**Results for point defects in crystals that contain bromine: outward shift of the neighbours, maximum shift of a host atom and maximum atomic spin moment**

The table lists the outward shift of the neighbours, maximum shift of a host atom and maximum atomic spin moment of 17 point defects in crystals that contain bromine, calculated with PBEsol in the unnamed code.

```
crystal        crystal structure                                                                defect  mean outward shift of neighbours (Å)  max. shift of a host atom (Å)  max. spin moment of an atom (μB)
K4BrCl3                     R-3m  Br vacancy, +1% biaxial strain in the (0001) plane, cell of 31 atoms                                  0.00                            0.0                              0.02
Li6PBrO5                   F-43m                                          Br vacancy, cell of 51 atoms                                  0.00                            0.0                              0.01
K4Br3Cl                    Im-3m                                          Br vacancy, cell of 31 atoms                                  0.01                            0.0                              0.02
Cs3RbI2Br2                  R-3m                                          Br vacancy, cell of 31 atoms                                  0.05                            0.1                              0.02
Cs3Rb3IBr2Cl3               Cmm2      Cl vacancy (next to 2 Br, 4 Cl, 4 Cs and 4 Rb), cell of 35 atoms                                  0.03                            0.1                              0.02
K2BrCl                    P4/mmm                                          Cl vacancy, cell of 31 atoms                                  0.08                            0.1                              0.01
KZn2BBr2O3                   R32                                           B vacancy, cell of 35 atoms                                  0.06                            0.1                              0.71
Li2BrCl                     P3m1                                          Cl vacancy, cell of 35 atoms                                 −0.04                            0.1                              0.04
Na6BrCl5                    C2/m                  Na vacancy (next to 1 Br and 5 Cl), cell of 35 atoms                                  0.08                            0.2                              0.23
Na3Li3CdBr8                 C2/m                            Li vacancy (site 2 of 2), cell of 29 atoms                                  0.19                            0.2                              0.09
CsCaBr3                 P6_3/mmc                                          Br vacancy, cell of 29 atoms                                 −0.08                            0.3                              0.07
CrCoS2Br2                      –                                   Co vacancy, sheet, cell of 35 atoms                                  0.14                            0.3                              2.50
CsVBr3                  P6_3/mmc                                           V vacancy, cell of 29 atoms                                  0.30                            0.4                              2.26
PaBr4                   I4_1/amd                                          Pa vacancy, cell of 29 atoms                                  0.23                            0.7                              0.54
CdSbS2Br                    C2/m                                          Sb vacancy, cell of 29 atoms                                  0.07                            0.8                              0.07
K2BrClO6                     R3m                                          Cl vacancy, cell of 69 atoms                                 −0.39                            1.3                              0.27
Cs2YAgBr6                  Fm-3m                                          Br vacancy, cell of 29 atoms                                 −0.87                            1.6                              0.22
```

Crystals with a larger maximum atomic spin moment mostly had a larger maximum shift of a host atom as well. One exception was the B vacancy in KZn2BBr2O3: its maximum atomic spin moment was larger than that of the Sb vacancy in CdSbS2Br (0.71 μB against 0.07 μB), yet its maximum shift of a host atom was smaller (0.1 Å against 0.8 Å).